For 9 crystals of four elements we have calculated the net spin moment per atom and formation energy with PBE+U, using VASP 6.6.1, and the results are collected in the following table.

<table>
<tr><th>crystal</th><th>structure</th><th>net moment per atom (μB)</th><th>formation energy (eV/atom)</th></tr>
<tr><td>Rb4K2Co2O5</td><td>C2/m</td><td>0.00</td><td>-1.401</td></tr>
<tr><td>MnSnAs2O8</td><td>C2/c</td><td>0.25</td><td>-1.677</td></tr>
<tr><td>Sr2Mn2CuO5</td><td>C2/m</td><td>0.00</td><td>-2.232</td></tr>
<tr><td>Ta2Mn2Ni2O9</td><td>P-3c1</td><td>0.00</td><td>-2.441</td></tr>
<tr><td>CsTl2FeF6</td><td>Fm-3m</td><td>0.50</td><td>-2.454</td></tr>
<tr><td>LaMnSbO6</td><td>P-31c</td><td>0.33</td><td>-2.551</td></tr>
<tr><td>Cs4SrCo3F12</td><td>P1</td><td>0.15</td><td>-2.922</td></tr>
<tr><td>CaNb5VO16</td><td>Amm2</td><td>0.00</td><td>-2.937</td></tr>
<tr><td>Li6TiV2F18</td><td>C2</td><td>0.07</td><td>-3.288</td></tr>
</table>

In this table, the net spin moment per atom and the formation energy show no clear relation to each other. For the 3 crystals that contain fluorine, the mean formation energy is -2.888 eV/atom, and for all the others it is -2.207 eV/atom.